Calculated values (PBE, the unnamed code) of the density and volume per atom are tabulated for 15 crystals that contain carbon. Unlike the other columns, the mean atomic mass is fixed by the formula.

| crystal | structure | density (g/cm³) | mean atomic mass (u) | volume per atom (Å³) |
|---|---|---|---|---|
| GeC | zinc blende | 5.749 | 42.32 | 12.2 |
| Ge3SnC4 | Pm | 5.817 | 48.08 | 13.7 |
| SiGe6C | P3m1 | 4.828 | 59.48 | 20.5 |
| TaNb2C3 | Amm2 | 9.586 | 67.13 | 11.6 |
| ZrHfCN | C2/m | 9.907 | 73.93 | 12.4 |
| Sn3C | P3m1 | 6.227 | 92.04 | 24.5 |
| TiNb5C3N3 | Cm | 7.492 | 49.20 | 10.9 |
| TaCr2MoCN3 | P3m1 | 9.600 | 54.37 | 9.4 |
| SiGeSn2C4 | P3m1 | 5.793 | 48.27 | 13.8 |
| NbCr2RuCN | Pm | 8.029 | 54.00 | 11.2 |
| TaNbC | P-3m1 | 11.241 | 95.29 | 14.1 |
| Al2Os6C | P4/mmm | 16.221 | 134.15 | 13.7 |
| Si3C | R3m | 2.696 | 24.07 | 14.8 |
| TiSi5C6 | P3m1 | 3.295 | 21.70 | 10.9 |
| Ge2C | Fd-3m | 5.782 | 52.42 | 15.1 |

A tendency is seen for the mean atomic mass to be higher in crystals whose density is higher. An exception is Ge3SnC4: its density is higher than that of SiGe6C (5.817 g/cm³ against 4.828 g/cm³), yet its mean atomic mass is lower (48.08 u against 59.48 u).

SiGe6C has the heavier atoms but is the less dense of the two, because its atoms take up more room: a volume per atom of 20.5 Å³ against 13.7 Å³ for Ge3SnC4. Density is the mean atomic mass divided by the volume per atom, so this accounts for the difference. A mean density of 4.153 g/cm³ is found for the 4 crystals that contain silicon, against 8.696 g/cm³ for the rest.